# Films with (100) faces: mean nearest-neighbour distance, minimum direct gap and surface energy

Here we collect calculated mean nearest-neighbour distance, minimum direct gap and surface energy for 10 films with (100) faces. The calculations used r2SCAN and were run in VASP 6.6.1.

```
crystal	crystal structure	film	mean nearest-neighbour distance (Å)	minimum direct gap (eV)	surface energy (J/m²)
Cs2PdI6(100)	I4/mmm	9.2 Å	2.97	1.1	0.126
Sn4PbSe5(100)	I4/mmm	8.5 Å	2.79	1.0	0.189
CdPb2S3(100)	Immm	4.0 Å	2.57	2.4	0.252
K2S3(100)	Cmc2_1	7.2 Å	2.49	2.0	0.285
GaInAs2(100)	Pmn2_1	8.3 Å	2.48	1.6	0.509
Ga2SeS(100)	Pmn2_1	9.3 Å	2.31	1.8	0.586
Al2O3(100)	C2/m	11.6 Å	1.78	5.4	0.804
InCd2CuS4(100)	I-42m	14.1 Å	2.39	1.2	1.010
ZrO2(100)	P4_2/mnm	9.7 Å	2.02	4.5	1.325
CaLaAlO4(100)	I4mm	9.3 Å	2.02	3.2	1.463
```

The surface energy and the mean nearest-neighbour distance tend to move in opposite directions here: a higher surface energy usually comes with a smaller mean nearest-neighbour distance. The trend does not hold for ZrO2(100) and Al2O3(100). The surface energy is 1.325 J/m² for ZrO2(100) and 0.804 J/m² for Al2O3(100), while the mean nearest-neighbour distance is 2.02 Å and 1.78 Å respectively, so the mean nearest-neighbour distance of ZrO2(100) is larger.